## Calculated outward shift of the neighbours and defect formation energy of boron vacancies

Using SevenNet with SevenNet-l3i5+D3(BJ), we computed the outward shift of the neighbours and defect formation energy of 7 boron vacancies, and the table reports the results.

| crystal | crystal structure | defect | mean outward shift of neighbours (Å) | defect formation energy (eV) |
|---|---|---|---|---|
| K3Nb3B2O12 | P-62m | B vacancy, cell of 39 atoms | 0.25 | 10.61 |
| NbBO4 | I4_1/amd | B vacancy, cell of 35 atoms | 0.12 | 10.06 |
| BN | wurtzite | B vacancy, +2.4% biaxial strain in the (0001) plane, cell of 47 atoms | 0.17 | 8.00 |
| AlGaB4N6 | Pm | B vacancy (site 3 of 4), cell of 23 atoms | 0.15 | 6.56 |
| B6P | R-3m | B vacancy (next to 6 B), cell of 27 atoms | 0.02 | 2.73 |
| B | R-3m | B vacancy (7-fold site), cell of 47 atoms | 0.00 | 2.24 |
| B5SbAs4 | R3m | B vacancy (site 3 of 5), cell of 29 atoms | -0.04 | 1.29 |

In general, the outward shift of the neighbours is larger where the defect formation energy is higher, with some exceptions. The B vacancy in NbBO4 runs against this trend. Its defect formation energy is higher than that of the B vacancy in BN (10.06 eV against 8.00 eV), yet its outward shift of the neighbours is smaller (0.12 Å against 0.17 Å). The outward shift of the neighbours ranges from -0.04 Å for the B vacancy in B5SbAs4 to 0.25 Å for the B vacancy in K3Nb3B2O12. Each defect is neutral, and its energy is defined for atoms exchanged with the pure elements.